### Computed effective hole mass and minimum direct gap across crystals of four elements

Runs with PBEsol+D3(BJ) in GPAW give the effective hole mass and minimum direct gap of 6 crystals of four elements shown below. These calculations use structures relaxed earlier with PBEsol. Unlike the other values, the mean atomic mass follows directly from the formula.

| crystal | mean atomic mass (u) | hole mass (mₑ) | minimum direct gap (eV) |
|---|---|---|---|
| Al2In2BAs5 (Cm) | 67 | 0.103 | 0.35 |
| NaLaMg4Bi4 (P2/m) | 110 | 0.167 | 0.49 |
| Al2InAs2P (P3m1) | 58 | 0.193 | 0.91 |
| NaLaMg4As4 (P2/m) | 56 | 0.270 | 0.83 |
| Al3GaAsP3 (Cm) | 40 | 0.273 | 1.61 |
| SiGeSn2O8 (Cmm2) | 39 | 1.486 | 1.44 |

Of all entries, Al2In2BAs5 shows the smallest effective hole mass, 0.103 mₑ, and SiGeSn2O8 the largest effective hole mass, 1.486 mₑ. As a rule, where the effective hole mass is larger, the mean atomic mass is lower. Exceptions exist, among them NaLaMg4Bi4 and Al2In2BAs5. The effective hole mass of NaLaMg4Bi4 is larger (0.167 mₑ versus 0.103 mₑ), while its mean atomic mass is higher (110 u versus 67 u). Crystals that contain aluminium (3 in the table) average 0.190 mₑ in effective hole mass, against 0.641 mₑ for the others.